Net spin moment per atom and density of states near the Fermi level of crystals that contain strontium

Here we have 9 crystals that contain strontium. For each one, the net spin moment per atom and density of states near the Fermi level were calculated with PBE in Quantum ESPRESSO. All structures had already been relaxed with PBEsol. The values here were calculated on those structures.

```
crystal,structure,net moment per atom (μB),DOS within 0.2 eV of the Fermi level (states/eV per atom)
SrFeSnBi,I4/mmm,0.00,1.1
SrFePbBi,I4/mmm,0.00,1.1
BaSrCr2O6,Fm-3m,0.00,0.7
SrCoNO2,P4/mmm,0.09,0.7
Sr2NbRuO6,P4/mmm,0.11,0.2
Sr2VO4,I4/mmm,0.12,0.3
Sr2MgOsO6,Fm-3m,0.20,0.4
Sr2HfRuO6,I4/m,0.20,0.3
SrRu2PbO6,Imm2,0.37,0.4
```

The density of states near the Fermi level and the net spin moment per atom tend to go opposite ways. A higher density of states near the Fermi level usually comes with a smaller net spin moment per atom. There can be exceptions. Not every pair follows this. For SrRu2PbO6, the density of states near the Fermi level is 0.4 states/eV per atom, above the 0.2 states/eV per atom of Sr2NbRuO6. But the net spin moment per atom of SrRu2PbO6 is 0.37 μB, which is larger than the 0.11 μB of Sr2NbRuO6. Take the 3 crystals that contain ruthenium as one group. Their net spin moment per atom averages 0.23 μB. Everything else averages 0.07 μB.